For 11 crystals that contain palladium, PBEsol calculations in VASP 6.6.1 yield the density of states near the Fermi level, elastic constant C44 and elastic constant C12 shown in the table.

```
crystal             DOS within 0.2 eV of the Fermi level (states/eV per atom)  C44 (GPa)  C12 (GPa)
NiPdSiGe (P4mm)                                                          0.30       77.7      161.5
PdMoSi2 (P4/mmm)                                                         0.55       17.1      199.6
LiMgPdSb (F-43m)                                                         0.14       59.7       76.0
Mg2AlPd (F-43m)                                                          0.25       65.0       83.0
Ti3Pd5 (P4/mmm)                                                          0.67       66.6      197.4
ScAlPd2 (Heusler)                                                        0.47       58.1      128.3
In3Pd2 (P-3m1)                                                           0.29       43.7       84.4
In2AuPd2 (P3m1)                                                          0.39       14.8      112.1
Mg2ZnPd (P4/mmm)                                                         0.30       63.4       66.9
TiPd3 (Cu3Au type)                                                       0.57      127.2      161.3
PdRuSi2 (P4/mmm)                                                         0.43       62.3      158.7
```

At 0.67 states/eV per atom, the density of states near the Fermi level of Ti3Pd5 is the highest in the set. LiMgPdSb has the lowest, 0.14 states/eV per atom. In general, where the density of states near the Fermi level is higher, the elastic constant C12 is higher too. Compare ScAlPd2 and NiPdSiGe. The density of states near the Fermi level of ScAlPd2 is higher, 0.47 states/eV per atom against 0.30 states/eV per atom, yet its elastic constant C12 of 128.3 GPa is lower than the 161.5 GPa of NiPdSiGe.